Computed effective electron mass and band gap of crystals that contain silicon

The values of effective electron mass and band gap in the table come from PBE calculations in Quantum ESPRESSO 7.5 on 6 crystals that contain silicon. Before these calculations, we relax the crystal structures with PBEsol. Unlike the other columns, the mean atomic mass depends only on the formula.

```
crystal           mean atomic mass (u)  electron mass (mₑ)  band gap (eV)
SiO2 (C222_1)                    20.03               0.555            5.6
SiGe5N8 (I-4)                    35.95               0.261            2.3
MgSiO3 (R32)                     20.08               0.389            5.2
Mg3ZnSi4O12 (C2)                 22.13               0.449            4.3
CdSiO3 (R32)                     37.70               0.269            1.8
MgZn3Si4O12 (C2)                 26.24               0.431            3.9
```

At 0.555 mₑ, the effective electron mass of SiO2 exceeds that of every other crystal here, and at 0.261 mₑ, the effective electron mass of SiGe5N8 falls below all the rest. A higher mean atomic mass tends to go with a smaller effective electron mass in this set.

Mg3ZnSi4O12 and MgSiO3 run against this tendency: Mg3ZnSi4O12 has the higher mean atomic mass of the two (22.13 u against 20.08 u), yet its effective electron mass, 0.449 mₑ, is larger than that of MgSiO3, 0.389 mₑ. SiO2 and MgSiO3 have nearly the same mean atomic mass (20.03 u and 20.08 u) but clearly different values of the effective electron mass (0.555 mₑ and 0.389 mₑ).